### Crystals of space group R3m that contain tellurium: band gap, density and lattice parameter a

The band gap, density and lattice parameter a below are computed values. We got them with optB88-vdW in VASP, for 13 crystals of space group R3m that contain tellurium. The mean atomic mass is here for reference. It's fixed by the formula, not computed.

```
crystal    mean atomic mass (u)  band gap (eV)  density (g/cm³)  a (Å)
Al2TeSe                    65.1           1.11            3.781   3.96
Cd2TeS                     96.1           0.00            5.213   4.42
GeBi2Te4                  143.0           0.36            6.953   4.36
AlCuTe2                    86.4           0.00            5.088   4.32
InCuTe2                   108.4           0.00            5.800   4.43
WTeS                      114.5           0.65            8.658   3.38
MoTe2                     117.0           0.78            7.379   3.58
Sc2GeTe4                   96.1           0.00            5.316   4.11
In2GeTe4                  116.1           0.00            6.227   4.26
SnBiSbTe4                 137.1           0.29            6.673   4.43
Ga2TeSe                    86.5           0.31            5.072   3.99
MgCdTe2                    98.0           1.18            4.666   4.63
GeSb2Te4                  118.1           0.27            6.109   4.32
```

The lattice parameter a doesn't tell you much about the band gap here. They aren't related in any clear way.